The following table gives calculated mean nearest-neighbour distance and density for 17 crystals that contain phosphorus. The calculations used PET-OMAD-S and were carried out in UPET 0.3.1. The mean atomic mass is listed for reference only. It is taken from the formula and was not calculated.

| crystal | mean nearest-neighbour distance (Å) | mean atomic mass (u) | density (g/cm³) |
|---|---|---|---|
| Al2BP3 (P3m1) | 2.17 | 26.28 | 2.511 |
| Ca3AsPO8 (R3m) | 1.78 | 27.24 | 3.768 |
| Al3AsP2 (Imm2) | 2.38 | 36.30 | 2.841 |
| Al2InBP4 (P3m1) | 2.25 | 37.94 | 3.263 |
| AlGa3P4 (P-43m) | 2.36 | 45.01 | 3.700 |
| Al2Ga2AsP3 (Cm) | 2.37 | 45.16 | 3.588 |
| AlGa2InP4 (P222) | 2.39 | 50.64 | 3.922 |
| Al2GaIn2P5 (Cm) | 2.40 | 50.82 | 3.798 |
| Ga7As3P4 (Cm) | 2.37 | 59.77 | 4.688 |
| AlIn4P5 (I-4m2) | 2.50 | 64.11 | 4.379 |
| Cd4Ge4As3P5 (Cm) | 2.39 | 69.99 | 4.884 |
| AlIn5As3P3 (Cm) | 2.50 | 76.56 | 4.929 |
| TaNbP2 (Cm) | 2.51 | 83.95 | 8.986 |
| InPd2P (Pmn2_1) | 2.50 | 89.66 | 9.072 |
| GaTlAsP (P3m1) | 2.49 | 95.00 | 6.342 |
| Ga5Bi3P2 (Imm2) | 2.50 | 103.75 | 6.555 |
| Ta4As3P (C2) | 2.56 | 122.44 | 12.196 |

In most rows, a higher density is paired with a higher mean atomic mass. Treat this as a tendency, not a rule. When Ca3AsPO8 and Al2InBP4 are compared, the tendency is reversed: Ca3AsPO8 has the higher density, 3.768 g/cm³ against 3.263 g/cm³, yet its mean atomic mass is lower, 27.24 u against 37.94 u.

The heavier atoms of Al2InBP4 would by themselves raise its density relative to Ca3AsPO8. This is outweighed by the room they take up: 19.3 Å³ per atom for Al2InBP4, 12.0 Å³ for Ca3AsPO8. That is why Al2InBP4 ends up less dense. TaNbP2 and GaTlAsP form a further exception. TaNbP2 has 8.986 g/cm³ for its density and GaTlAsP has 6.342 g/cm³, so the density of TaNbP2 is higher. Even so, TaNbP2 has a mean atomic mass of 83.95 u, which is lower than the 95.00 u of GaTlAsP. Density equals mean atomic mass divided by volume per atom. The atoms of GaTlAsP are heavier than those of TaNbP2, but they occupy 24.9 Å³ each against 15.5 Å³. The larger volume is enough to make GaTlAsP the less dense crystal.

Whether all of these crystals can be made is not something these calculations show, and a few exist only on paper.